The table below lists the density of states near the Fermi level and density of 13 crystals that contain ruthenium, calculated with PBEsol in VASP 6.6.1.

| crystal | structure | DOS within 0.2 eV of the Fermi level (states/eV per atom) | density (g/cm³) |
|---|---|---|---|
| Ni2Ir3Ru | P3m1 | 1.28 | 16.999 |
| PtRu3 | Cu3Au type | 0.99 | 15.100 |
| PtRu7 | P-6m2 | 0.84 | 13.840 |
| NiPtRu6 | P-6m2 | 1.19 | 13.509 |
| TaCo2Ru2Mo | Imm2 | 1.50 | 12.343 |
| GdRu3 | Cu3Au type | 1.29 | 12.022 |
| LuRu3C | Pm-3m | 0.72 | 11.962 |
| Cu5AgPtRu | Pmm2 | 0.55 | 11.690 |
| MnRu | CsCl type | 0.64 | 10.098 |
| RuGe | Pnma | 0.79 | 9.958 |
| TiNbAl3NiRu4 | Amm2 | 0.42 | 8.314 |
| HfRuSn2O6 | C2/m | 0.39 | 8.055 |
| Al6Ni2Ru | P-3m1 | 0.49 | 4.548 |

- The crystals Ni2Ir3Ru and Al6Ni2Ru mark the two ends of the range in density, with 16.999 g/cm³ and 4.548 g/cm³, respectively.
- Ordering the crystals by density shows that the density of states near the Fermi level mostly follows. Those with a higher density usually have a higher density of states near the Fermi level.
- Against this tendency, PtRu3 has a higher density than TaCo2Ru2Mo (15.100 g/cm³ and 12.343 g/cm³) but a lower density of states near the Fermi level (0.99 states/eV per atom and 1.50 states/eV per atom).
- The crystals GdRu3 and LuRu3C have nearly the same density (12.022 g/cm³ and 11.962 g/cm³) but clearly different values of density of states near the Fermi level (1.29 states/eV per atom and 0.72 states/eV per atom).
- Taken as a group, the 4 crystals that contain platinum have a mean density of 13.535 g/cm³, against 10.478 g/cm³ for the rest of the table.